Minimum direct gaps in crystals that contain tellurium, calculated values

Calculated data: minimum direct gaps of 7 crystals that contain tellurium. Method: r2SCAN+rVV10. Program: VASP. Before these calculations, all structures had been relaxed with rev-vdW-DF2. The mean atomic mass is not a calculated result. It follows from the formula.

\begin{tabular}{lrrr}
\hline
crystal & structure & minimum direct gap (eV) & mean atomic mass (u) \\
\hline
WMo3Te6Se2 & Pm & 0.94 & 116.27 \\
Ge3SnTeSe3 & Pm & 0.81 & 87.64 \\
Pb3TeO6 & P2\_1/m & 1.56 & 84.52 \\
WMoTe2Se2 & P3m1 & 1.21 & 115.49 \\
Mo2Te3Se & P2\_1/m & 0.98 & 108.95 \\
Pb4TeSe2S & Pm & 0.36 & 143.30 \\
SnPb3Te2Se2 & Pm & 0.46 & 144.18 \\
\hline
\end{tabular}

Pb3TeO6 has the largest minimum direct gap in the table, 1.56 eV. Pb4TeSe2S has the smallest minimum direct gap, 0.36 eV. The minimum direct gap mostly runs against the mean atomic mass. A higher mean atomic mass tends to mean a smaller minimum direct gap. WMoTe2Se2 goes against this: its mean atomic mass is higher than that of Ge3SnTeSe3 (115.49 u against 87.64 u), yet its minimum direct gap is larger (1.21 eV against 0.81 eV).